**Table of effective electron mass and band gap for crystals that contain silicon**

This table gives calculated effective electron mass and band gap for 12 crystals that contain silicon. The calculations used optB88-vdW and were run in SIESTA 5.4.2. For the relaxation of the structures, which was done first, PBE was used. Values of the mean atomic mass come from the chemical formula alone and are not outputs of the calculations.

| crystal | electron mass (mₑ) | band gap (eV) | mean atomic mass (u) |
|---|---|---|---|
| ZnSiN2 (R3m) | 0.22 | 0.8 | 30.37 |
| SiSn3O8 (P2/m) | 0.20 | 0.9 | 42.68 |
| Si2GeSn3N8 (Pm) | 0.23 | 1.1 | 42.64 |
| SiGe2SnO8 (Pm) | 0.23 | 1.2 | 35.00 |
| SiGe3O8 (P2/m) | 0.26 | 1.6 | 31.16 |
| SiGeTeS3 (P2) | 0.79 | 1.7 | 54.08 |
| SiC (P6_3mc) | 0.39 | 1.9 | 20.05 |
| Si3Ge2SnN8 (Pm) | 0.36 | 2.4 | 32.88 |
| ZrSiN2O (Cc) | 2.27 | 3.2 | 32.66 |
| HfSiN2O (Cc) | 0.81 | 3.7 | 50.12 |
| SiGeO4 (C2) | 1.50 | 4.1 | 27.45 |
| ZrSi2O6 (C222) | 0.63 | 5.0 | 27.04 |

Values of the band gap extend from 5.0 eV in the case of ZrSi2O6 to 0.8 eV in the case of ZnSiN2. A larger effective electron mass tends to go with a larger band gap, although the relation is not strict. Compared with ZrSi2O6, ZrSiN2O has a larger effective electron mass (2.27 mₑ versus 0.63 mₑ) but a smaller band gap (3.2 eV versus 5.0 eV), contrary to the general pattern. A further exception is SiGeTeS3, whose effective electron mass of 0.79 mₑ is larger than the 0.36 mₑ of Si3Ge2SnN8, yet whose band gap of 1.7 eV is smaller than that of Si3Ge2SnN8 (2.4 eV). Taken as a group, the 4 crystals that contain tin average 1.4 eV in band gap. The others average 2.8 eV.